**Crystals of four elements: density, formation energy and mean nearest-neighbour distance**

This table summarises the density, formation energy and mean nearest-neighbour distance of 18 crystals of four elements. The values are not measured but were calculated with PET-OMat-S in UPET 0.3.1. The column of mean atomic mass is obtained from the formula of each crystal rather than from the calculations.

```
crystal      structure  density (g/cm³)  formation energy (eV/atom)  mean atomic mass (u)  mean nearest-neighbour distance (Å)
Al4GaB7N12        P3m1              3.7                     -0.9092                  17.6                                1.627
Sc6Cr2CN         Fm-3m              3.7                     -0.3275                  40.0                                2.419
Y3Al3In2N8          Pm              5.0                     -1.0263                  43.1                                2.025
ZrTi2CoSi4        Pmm2              4.9                     -0.4671                  44.8                                2.457
Ti3Co2NiSi3       Amm2              5.7                     -0.7814                  44.9                                2.415
Al4SbAs2P         Amm2              3.5                     -0.3885                  51.3                                2.464
Al3SbAsP          Imm2              3.5                     -0.3731                  51.4                                2.489
TaSi3Ge2C2          Pm              6.2                      0.1184                  54.3                                2.054
Zn5TeSeS3          R3m              4.6                     -0.6827                  63.0                                2.407
BeCu2GeSe4         I-4              5.2                     -0.3797                  65.6                                2.321
Zr2Hf2VN5         R-3m              9.7                     -1.6480                  66.0                                2.227
CsAgMoS4         F-43m              2.5                     -0.5335                  66.4                                2.562
CeFeNiSi          Cmcm              7.3                     -0.5697                  70.7                                2.473
NiCu4AgSn2          Pm              9.1                      0.0091                  82.3                                2.628
Pd3PtRu2Si3       Amm2             10.3                     -0.5333                  89.0                                2.421
CoPdSbAs          Pmm2              8.6                     -0.2337                  90.5                                2.516
CdCoIrSi          P4mm             11.6                     -0.2759                  97.9                                2.521
SrHfSb2Te2        P4mm              7.3                     -0.7310                 127.5                                3.086
```

At the extremes of the table are CdCoIrSi, whose density of 11.6 g/cm³ is the highest density listed, and CsAgMoS4, whose density of 2.5 g/cm³ is the lowest density. In general, the density increases with the mean atomic mass, although the correspondence is not strict.

CsAgMoS4 departs from this trend. Its mean atomic mass is higher than that of Y3Al3In2N8 (66.4 u against 43.1 u), yet its density is lower (2.5 g/cm³ against 5.0 g/cm³). The atoms of CsAgMoS4 take up more room than those of Y3Al3In2N8, at 44.920 Å³ per atom compared with 14.358 Å³. Because density equals the mean atomic mass divided by the volume per atom, this is sufficient to make CsAgMoS4 the less dense of the two, even though its atoms are heavier. The mean density is 3.9 g/cm³ among the 4 crystals that contain aluminium and 6.9 g/cm³ among those that do not. Although the mean atomic mass of BeCu2GeSe4 (65.6 u) is close to that of Zr2Hf2VN5 (66.0 u), their density differs markedly: 5.2 g/cm³ against 9.7 g/cm³.